Crystals that contain palladium compared by mean nearest-neighbour distance and density

We calculated the mean nearest-neighbour distance and density for 10 crystals that contain palladium, using SevenNet-0 in SevenNet, and collected the results in the table that follows. The mean atomic mass is just the formula worked out, not something the calculations produce.

| crystal | structure | mean nearest-neighbour distance (Å) | mean atomic mass (u) | density (g/cm³) |
|---|---|---|---|---|
| LaPd5 | P6/mmm | 2.7815 | 112 | 9.801 |
| BaPd2As2 | P4/mmm | 2.7810 | 100 | 7.373 |
| In2NiCuAgPd3 | Pm | 2.7550 | 97 | 10.095 |
| TiPd | CsCl type | 2.7548 | 77 | 7.959 |
| LaPd2Si | R-3m | 2.7127 | 95 | 7.689 |
| Pd2Si | P6_3/mmc | 2.5586 | 80 | 9.250 |
| In4Ni6AuPd | Pmm2 | 2.5345 | 93 | 9.264 |
| Sr2PdO3 | Immm | 2.1912 | 55 | 5.857 |
| Li2AgAuPd2O4 | Pmm2 | 2.0705 | 60 | 7.816 |
| LiPd2AsO4 | P4/nmm | 1.9921 | 45 | 5.730 |

Of all the crystals here, the mean nearest-neighbour distance is largest for LaPd5 (2.7815 Å) and smallest for LiPd2AsO4 (1.9921 Å). Looking across the table, a larger mean nearest-neighbour distance tends to come with a higher mean atomic mass.

The tendency does not hold for every pair. TiPd has the larger mean nearest-neighbour distance (2.7548 Å against 2.5345 Å for In4Ni6AuPd), yet its mean atomic mass of 77 u is lower than that of In4Ni6AuPd, at 93 u. With mean nearest-neighbour distances of 2.7815 Å and 2.7548 Å, LaPd5 and TiPd are practically level, while their mean atomic masses, 112 u and 77 u, differ clearly.